Calculated values of minimum optical phonon frequency, lattice parameter a and lattice parameter b for 8 crystals of space group Pca2_1 follow. Method: PBEsol. Program: the unnamed code. Unlike the other columns, the mean atomic mass comes from the formula alone.

```
crystal  min. optical phonon at Γ (cm⁻¹)  a (Å)  b (Å)  mean atomic mass (u)
HfO2                                 120   5.23   5.02                 70.16
ZrO2                                 124   5.26   5.05                 41.07
TiS2                                 105   6.01   5.79                 37.33
HfS2                                  68   6.32   5.98                 80.87
ZrS2                                  86   6.38   6.01                 51.78
PdSnS                                 82   6.12   6.12                 85.73
HfSe2                                 52   6.62   6.29                112.14
ZnAlNO                               121   5.48   6.30                 30.59
```

Of these crystals, ZrO2 has the highest minimum optical phonon frequency, at 124 cm⁻¹, and HfSe2 the lowest minimum optical phonon frequency, at 52 cm⁻¹. The lattice parameter a mostly falls as the minimum optical phonon frequency rises, being smaller in crystals whose minimum optical phonon frequency is higher. The tendency fails for ZrO2 compared with HfO2: minimum optical phonon frequency 124 cm⁻¹ against 120 cm⁻¹, yet lattice parameter a 5.26 Å against 5.23 Å, so its lattice parameter a is larger despite its higher minimum optical phonon frequency.